Table: density, band gap and volume per atom of crystals of three elements

The table lists density, band gap and volume per atom for 7 crystals of three elements. All values were calculated with PBE+SOC in the unnamed code.

| crystal | structure | density (g/cm³) | band gap (eV) | volume per atom (Å³) |
|---|---|---|---|---|
| GePb3C2 | P3m1 | 8.469 | 0.0 | 23.5 |
| TaSiC2 | P6_3mc | 7.782 | 0.0 | 12.4 |
| NaAgTe | P4/nmm | 5.451 | 0.2 | 26.2 |
| TiPtSi | half-Heusler | 8.788 | 0.7 | 17.1 |
| CsSnF3 | cubic perovskite | 4.619 | 1.4 | 22.2 |
| AlGaO3 | R32 | 5.111 | 3.8 | 9.4 |
| HfSi2O6 | C2 | 3.765 | 5.0 | 16.2 |

TiPtSi has the highest density, at 8.788 g/cm³. HfSi2O6 has the lowest, at 3.765 g/cm³. Crystals with a higher density mostly have a smaller band gap. Compare TiPtSi with TaSiC2. TiPtSi has the higher density: 8.788 g/cm³ against 7.782 g/cm³. Its band gap is larger, though: 0.7 eV against 0.0 eV.